Films that contain iron: calculated ionisation energy, electron affinity and net spin moment per atom

Below are the ionisation energy, electron affinity and net spin moment per atom for 9 films that contain iron. All values come from PBE calculations that I ran in VASP.

| crystal | crystal structure | film | ionisation energy (eV) | electron affinity (eV) | net moment per atom (μB) |
|---|---|---|---|---|---|
| KFeSe2(001) | C2/c | 5.2 Å | 4.64 | 4.612 | 0.72 |
| AlFeF5(100) | Immm | 3.6 Å | 5.55 | 4.970 | 0.57 |
| La2ScFeO6(11-20) | P-6m2 | 7.6 Å | 3.25 | 3.010 | 0.40 |
| Rb2LiFeF6(11-20) | P-3m1 | 9.1 Å | 5.82 | 5.086 | 0.50 |
| Na2FeCoF6(110) | C2/m | 8.9 Å | 4.42 | 4.378 | 0.70 |
| FeCuSeO(11-20) | P3m1 | 5.2 Å | 5.17 | 5.085 | 0.91 |
| FeSiO3(001) | C2/c | 7.5 Å | 4.85 | 4.823 | 0.80 |
| Fe2TeO6(001) | P4_2/mnm | 17.9 Å | 5.57 | 5.431 | 0.89 |
| SrFe2As2(101) | I4/mmm | 3.8 Å | 4.42 | 4.279 | 0.80 |

The ionisation energy ranges from 3.25 eV for La2ScFeO6(11-20) to 5.82 eV for Rb2LiFeF6(11-20). In general, a larger electron affinity goes with a higher ionisation energy in this set, with some exceptions. Not every crystal fits. Compared with AlFeF5(100), FeCuSeO(11-20) has a larger electron affinity (5.085 eV versus 4.970 eV) but a lower ionisation energy (5.17 eV versus 5.55 eV).